The table below lists the basal-plane product of resistivity and mean free path, mean nearest-neighbour distance and density of 19 crystals that contain ruthenium, all calculated with PBEsol in Quantum ESPRESSO 7.5.

| crystal | structure | basal-plane product of resistivity and mean free path (×10⁻¹⁶ Ω m²) | mean nearest-neighbour distance (Å) | density (g/cm³) |
|---|---|---|---|---|
| LaRu2Ge2 | I4/mmm | 25.1 | 2.602 | 8.82 |
| LaRu2Si2 | I4/mmm | 23.4 | 2.544 | 7.60 |
| Ru2SiGe | P4/mmm | 14.1 | 2.545 | 9.74 |
| Al3NiPtRu | P4mm | 10.0 | 2.540 | 9.24 |
| Al2CoRu | P4/mmm | 9.5 | 2.520 | 7.21 |
| RuMoSiC | P3m1 | 8.3 | 2.223 | 8.33 |
| Al2Ru3Si | P-3m1 | 7.9 | 2.529 | 8.34 |
| TaRuCN | P3m1 | 7.8 | 2.076 | 12.21 |
| AlCuIrRu | P4mm | 7.5 | 2.526 | 12.29 |
| TiTaAlRu | P4mm | 7.1 | 2.687 | 9.49 |
| CuPtIrRu | P4mm | 6.7 | 2.626 | 17.01 |
| NiPtRu2 | P-6m2 | 6.1 | 2.562 | 14.40 |
| CuAgIrRu | P3m1 | 5.9 | 2.627 | 13.83 |
| PtRu3 | P-6m2 | 5.1 | 2.637 | 15.05 |
| IrRu3 | P-6m2 | 5.0 | 2.629 | 15.25 |
| RhRu | WC type | 4.7 | 2.646 | 12.62 |
| PdRu | P4/nmm | 4.2 | 2.628 | 12.34 |
| IrRu | P4/nmm | 3.9 | 2.670 | 17.79 |
| RhRu | P4/mmm | 3.7 | 2.656 | 12.62 |

If you sort the crystals by basal-plane product of resistivity and mean free path, the density generally falls as you go, if not at every single step. Not all crystals follow this pattern. The basal-plane product of resistivity and mean free path is larger for CuPtIrRu (6.7 ×10⁻¹⁶ Ω m²) than for PdRu (4.2 ×10⁻¹⁶ Ω m²), whereas the density of CuPtIrRu (17.01 g/cm³) is higher than that of PdRu (12.34 g/cm³). The basal-plane product of resistivity and mean free path ranges from 3.7 ×10⁻¹⁶ Ω m² for RhRu (P4/mmm) up to 25.1 ×10⁻¹⁶ Ω m² for LaRu2Ge2. On average, the basal-plane product of resistivity and mean free path is 13.4 ×10⁻¹⁶ Ω m² for the 4 crystals that contain silicon and 7.5 ×10⁻¹⁶ Ω m² for the rest.